The table lists change in volume per atom, density of states near the Fermi level and distance to the site's neighbours for 11 point defects in crystals that contain tellurium. All values were calculated with PBEsol in the unnamed plane-wave code.

```
crystal	crystal structure	defect	change in volume (%)	DOS within 0.4 eV of the Fermi level (states/eV per atom)	mean distance to neighbours (Å)
CoTe2	Pnnm	Ni-doped, cell of 24 atoms	0.571	0.72	2.58
ScTe	NiAs type	12.5% S, +1% biaxial strain in the (0001) plane	-2.768	0.71	2.63
Cu3SbTe4	I-42m	Zn-doped, cell of 32 atoms	1.090	0.39	2.63
Hf5Te4	I4/m	P-doped, cell of 27 atoms	-1.148	0.58	2.67
ZrSn3Te8	R-3m	12.5% As	-2.603	0.60	2.72
Ag3BiTe4	C2/m	P-doped, cell of 24 atoms	-3.287	0.46	2.73
SnSb2Te2S2	R-3m	25% Ag	-2.441	0.30	2.74
Sn4TeSe2S5	Cm	As-doped, cell of 24 atoms	0.748	0.21	2.75
PdTe	NiAs type	I-doped, cell of 32 atoms	0.596	0.51	2.87
GaIn3Te4	P-1	Si-doped, cell of 32 atoms	-1.302	0.41	2.91
ZnSnTeSe	R3m	Ga-doped, cell of 28 atoms	-3.652	0.26	2.92
```

Sorting by the density of states near the Fermi level roughly sorts the crystals by the distance to the site's neighbours in reverse. The tendency does not hold for I-doped PdTe and Zn-doped Cu3SbTe4. I-doped PdTe has a higher density of states near the Fermi level (0.51 states/eV per atom vs. 0.39 states/eV per atom). Its distance to the site's neighbours is nonetheless larger (2.87 Å vs. 2.63 Å).